For 7 crystals of the Cu3Au type that contain lanthanum, the formation energy, lattice parameter a and density were calculated with PBEsol, using VASP, and the results are collected in the following table. Unlike the other columns, the mean atomic mass is not calculated but taken from the formula.

| crystal | formation energy (eV/atom) | a (Å) | mean atomic mass (u) | density (g/cm³) |
|---|---|---|---|---|
| LaPt3 | -0.81 | 4.17 | 181.0 | 16.6 |
| LaTl3 | -0.40 | 4.79 | 188.0 | 11.3 |
| LaPb3 | -0.49 | 4.88 | 190.1 | 10.9 |
| La3Zn | -0.07 | 4.85 | 120.5 | 7.0 |
| La3Al | -0.20 | 4.89 | 110.9 | 6.3 |
| Sr3La | 0.19 | 5.71 | 100.4 | 3.6 |
| Li3La | 0.31 | 4.72 | 39.9 | 2.5 |

The highest formation energy is found for Li3La and the lowest for LaPt3. As the density increases, the formation energy mostly decreases. An exception is LaTl3. Its density of 11.3 g/cm³ exceeds the 10.9 g/cm³ of LaPb3, but its formation energy, -0.40 eV/atom, is higher than that of LaPb3, -0.49 eV/atom.